**Calculated electron affinity and surface energy of films that contain sulfur**

In this experiment the electron affinity and surface energy of 13 films that contain sulfur were computed with LDA, and CP2K 2026.2 was used for all runs. The table collects the results.

```
crystal          crystal structure    film  electron affinity (eV)  surface energy (J/m²)
Pb3SeS2(11-20)               P-3m1   8.4 Å                   3.744                  0.450
ZnS(10-10)                  P6_3mc   7.7 Å                   4.135                  1.024
ZnCd4Se2S3(100)               Imm2   4.1 Å                   3.881                  0.421
Sn2SeS(100)                 Pmn2_1   8.2 Å                   4.399                  0.519
Al2S3(0001)                   R-3c  10.9 Å                   5.839                  0.386
Zn3Hg2SeS4(010)               Imm2   5.9 Å                   4.306                  0.534
BiSbTe2S(010)                   Pm   6.3 Å                   4.943                  0.524
Ga2S3(010)                      Cc   6.3 Å                   4.504                  0.626
Zn5TeS4(100)                 I-4m2   7.7 Å                   3.627                  0.546
CdZnS2(11-20)                  R3m   7.9 Å                   4.185                  0.487
PbS(001)                 rock salt   8.8 Å                   3.792                  0.399
Sc2GeS4(100)                 I-4m2   5.2 Å                   4.266                  0.427
Ge2TeS(010)                     Cm  11.9 Å                   4.216                  0.431
```

Sorting by surface energy does not put the electron affinity values into any recognisable order. In the electron affinity column, the top value is found for Al2S3(0001) and the bottom value for Zn5TeS4(100), 5.839 eV and 3.627 eV respectively.